Table of electron mean free path at 300 K and density of states near the Fermi level for crystals that contain barium

11 crystals that contain barium. Columns: electron mean free path at 300 K and density of states near the Fermi level. Values calculated with r2SCAN, run in the unnamed code. Mean atomic mass: taken from the formula, not computed.

| crystal | electron mean free path at 300 K (nm) | DOS within 0.2 eV of the Fermi level (states/eV per atom) | mean atomic mass (u) |
|---|---|---|---|
| BaNaTa2O6 (P4/mmm) | 15.80 | 0.17 | 62 |
| BaCuGe3 (I4mm) | 14.34 | 0.20 | 84 |
| Ba2ZrTaO6 (Fm-3m) | 14.04 | 0.20 | 64 |
| BaAuSi2Ge (I4mm) | 9.78 | 0.22 | 93 |
| BaTaO3 (cubic perovskite) | 15.59 | 0.23 | 73 |
| BaMgIn3 (I-4m2) | 9.38 | 0.31 | 101 |
| BaRu2As2 (I4/mmm) | 9.79 | 0.34 | 98 |
| BaMgGa3 (I-4m2) | 6.69 | 0.34 | 74 |
| BaMgAl3 (I-4m2) | 10.55 | 0.34 | 49 |
| BaAlGa (P-6m2) | 4.42 | 0.58 | 78 |
| BaScO3 (cubic perovskite) | 3.23 | 1.08 | 46 |

Of all entries, BaNaTa2O6 has the longest electron mean free path at 300 K and BaScO3 the shortest (15.80 nm and 3.23 nm). In most rows a higher density of states near the Fermi level goes with a shorter electron mean free path at 300 K.

Exception: BaTaO3 has the higher density of states near the Fermi level (0.23 states/eV per atom vs 0.20 states/eV per atom for Ba2ZrTaO6), but its electron mean free path at 300 K is longer (15.59 nm vs 14.04 nm). Down the group, electron mean free path at 300 K does not change in one direction: BaMgAl3 10.55 nm, BaMgGa3 6.69 nm, BaMgIn3 9.38 nm. Crystals that contain tantalum: 3, mean electron mean free path at 300 K 15.14 nm. All others: mean 8.52 nm.